Formation energy and density of crystals of space group Fdd2

Below are formation energy and density of 10 crystals of space group Fdd2. All values were calculated with PBE using GPAW 26.7.0.

```json
[
  {"crystal": "ZrSiGe", "formation energy (eV/atom)": -0.55, "density (g/cm³)": 6.10},
  {"crystal": "Au2S3", "formation energy (eV/atom)": 0.09, "density (g/cm³)": 7.46},
  {"crystal": "TiAlAs", "formation energy (eV/atom)": -0.55, "density (g/cm³)": 5.18},
  {"crystal": "Ba6SiGeI4", "formation energy (eV/atom)": -1.25, "density (g/cm³)": 4.37},
  {"crystal": "NaBiS2", "formation energy (eV/atom)": -0.74, "density (g/cm³)": 5.03},
  {"crystal": "TaSiGe", "formation energy (eV/atom)": -0.28, "density (g/cm³)": 9.95},
  {"crystal": "TiP2S6", "formation energy (eV/atom)": -0.60, "density (g/cm³)": 1.99},
  {"crystal": "TiBi2S6", "formation energy (eV/atom)": -0.41, "density (g/cm³)": 3.41},
  {"crystal": "TiS6N2", "formation energy (eV/atom)": 0.06, "density (g/cm³)": 1.56},
  {"crystal": "PtF4", "formation energy (eV/atom)": -1.25, "density (g/cm³)": 6.55}
]
```

Averaged over the 5 crystals that contain sulfur, the formation energy is -0.32 eV/atom. The remaining entries average -0.78 eV/atom. Knowing the formation energy of an entry says little about its density in this table.